## Results for films with (110) faces: work function and mean nearest-neighbour distance

Using the unnamed code, r2SCAN calculations were carried out for 10 films with (110) faces. The table holds their calculated work function and mean nearest-neighbour distance.

```
crystal,crystal structure,film,work function (eV),mean nearest-neighbour distance (Å)
Ta2Nb4C3(110),C2/m,9.2 Å,3.24,2.130
ScRh(110),CsCl type,13.5 Å,4.03,2.728
Cu(110),fcc,11.3 Å,4.38,2.474
MgNbPt2(110),P4/mmm,10.1 Å,4.42,2.748
In2Ir(110),antifluorite,6.7 Å,4.42,2.708
Al4GaCo5(110),P4/mmm,4.0 Å,4.56,2.462
NiSi2(110),fluorite,17.3 Å,4.69,2.301
V(110),bcc,10.5 Å,4.87,2.496
RuSi(110),CsCl type,6.2 Å,4.88,2.487
Pt5Rh(110),P4/mmm,5.8 Å,5.64,2.705
```

Pt5Rh(110) had the largest work function, at 5.64 eV, and Ta2Nb4C3(110) the smallest, at 3.24 eV. The mean nearest-neighbour distance and the work function showed no evident connection across these crystals. For In2Ir(110) the mean nearest-neighbour distance was 2.708 Å and the work function 4.42 eV. For Pt5Rh(110) the mean nearest-neighbour distance was close, at 2.705 Å, but the work function was 5.64 eV.